### Band gaps in crystals that contain gallium

The table lists the band gaps of 11 crystals that contain gallium, calculated with mBJ in VASP. The crystal structures had been relaxed beforehand with PBEsol. Mean atomic masses were determined from the formulas and are not computed results.

```
crystal             mean atomic mass (u)  band gap (eV)
GaAl3N4 (P3m1)                        26          4.390
AlGaO3 (R32)                          29          5.961
AlGaO3 (R-3)                          29          6.051
GaAlN2 (Pmn2_1)                       31          4.027
AlGa2N3 (P6_3mc)                      35          3.638
AlGa5N6 (Cm)                          38          3.409
Ga2CdO4 (Cc)                          45          3.402
Al2Ga2Bi2O9 (Pbam)                    50          3.857
GaInN2 (R-3m)                         53          1.936
AlGa3Sb4 (Pmm2)                       90          1.023
AlGaIn4Sb2As4 (C2)                    92          0.558
```

Among the entries, the largest band gap belongs to AlGaO3 (R-3), at 6.051 eV, and the smallest to AlGaIn4Sb2As4, at 0.558 eV. Crystals with a higher mean atomic mass tend to have a smaller band gap. Al2Ga2Bi2O9 and AlGa5N6 run counter to this trend. The mean atomic mass is 50 u for Al2Ga2Bi2O9 and 38 u for AlGa5N6, whereas the band gap is 3.857 eV and 3.409 eV, so that the band gap of Al2Ga2Bi2O9 is larger despite its higher mean atomic mass. Averaged over the 4 crystals that contain oxygen, the band gap is 4.818 eV. For the remaining crystals, the mean is 2.712 eV.